### Maximum shift of a host atom and outward shift of the neighbours of molybdenum vacancies

All values in the following table come from PBEsol calculations in the unnamed code and give the maximum shift of a host atom and outward shift of the neighbours of 11 molybdenum vacancies.

| crystal | crystal structure | defect | max. shift of a host atom (Å) | mean outward shift of neighbours (Å) |
|---|---|---|---|---|
| MoN | P6_3/mmc | Mo vacancy (site 2 of 2), cell of 31 atoms | 0.09 | 0.005 |
| ZrMo2 | I4_1/amd | Mo vacancy, −0.8% biaxial strain in the (001) plane, cell of 23 atoms | 0.11 | -0.094 |
| TiMo6 | C2/m | Mo vacancy (next to 8 Mo), cell of 27 atoms | 0.04 | -0.024 |
| Nb3Mo13 | Pm-3m | Mo vacancy (site 4 of 4), cell of 31 atoms | 0.08 | -0.033 |
| TiMo8 | I4/mmm | Mo vacancy (next to 6 Mo and 2 Ti), cell of 26 atoms | 0.08 | -0.027 |
| WMo8 | I4/mmm | Mo vacancy (next to 8 Mo), cell of 26 atoms | 0.02 | -0.005 |
| Al3Ru4Mo | I4/mmm | Mo vacancy, cell of 31 atoms | 0.09 | -0.048 |
| GaMo4Se4S4 | Cm | Mo vacancy (next to 3 Mo, 3 S and 3 Se), cell of 25 atoms | 0.26 | -0.051 |
| W2Mo | CdI2 type | Mo vacancy, cell of 26 atoms | 0.03 | -0.013 |
| V3Mo5 | Im-3m | Mo vacancy (next to 2 Mo and 6 V), cell of 31 atoms | 0.06 | -0.026 |
| Ti2MoSi6 | C222 | Mo vacancy, cell of 35 atoms | 0.12 | -0.045 |

Looking at the maximum shift of a host atom, the values span from 0.02 Å for the Mo vacancy in WMo8 to 0.26 Å for the Mo vacancy in GaMo4Se4S4. As a rule of thumb for this table, a larger maximum shift of a host atom goes along with a smaller outward shift of the neighbours, though not in every case. The Mo vacancy in MoN and the Mo vacancy in V3Mo5 break the pattern: the Mo vacancy in MoN has the larger maximum shift of a host atom of the two (0.09 Å versus 0.06 Å), and still its outward shift of the neighbours (0.005 Å) is larger than that of the Mo vacancy in V3Mo5 (-0.026 Å).